Comparison of point defects in crystals that contain zirconium by maximum shift of a host atom, outward shift of the neighbours and defect formation energy

Below are 6 point defects in crystals that contain zirconium with their maximum shift of a host atom, outward shift of the neighbours and defect formation energy, each calculated in MACE using MACE-MPA-0.

```
crystal    crystal structure                                      defect  max. shift of a host atom (Å)  mean outward shift of neighbours (Å)  defect formation energy (eV)
ZrHfMo4                F-43m         Mo-on-Hf antisite, cell of 24 atoms                            0.0                                 -0.03                          1.68
Zr4HfO10                I4/m         Hf-on-Zr antisite, cell of 45 atoms                            0.0                                 -0.02                         -0.60
ZrMoN2                 P-6m2                Zr vacancy, cell of 35 atoms                            0.1                                  0.05                          0.76
ZrCoBi          half-Heusler                Zr vacancy, cell of 23 atoms                            0.1                                  0.14                          2.40
Sr2Zr7O16                R-3   O vacancy (site 1 of 4), cell of 24 atoms                            0.2                                  0.18                          6.41
ZrTiPb2O6               P4mm  O vacancy (next to 1 Ti), cell of 29 atoms                            0.7                                  0.61                          4.88
```

The defect formation energy is highest for the O vacancy in Sr2Zr7O16, at 6.41 eV, and lowest for the Hf-on-Zr antisite in Zr4HfO10, at -0.60 eV. Across the table, defect formation energies and maximum shifts of a host atom mostly rise together. Exceptions exist, among them the Mo-on-Hf antisite in ZrHfMo4 and the Zr vacancy in ZrMoN2. The defect formation energy of the Mo-on-Hf antisite in ZrHfMo4 is higher (1.68 eV versus 0.76 eV), while its maximum shift of a host atom is smaller (0.0 Å versus 0.1 Å). These are neutral defects. Their energies count atoms as exchanged with the pure elements.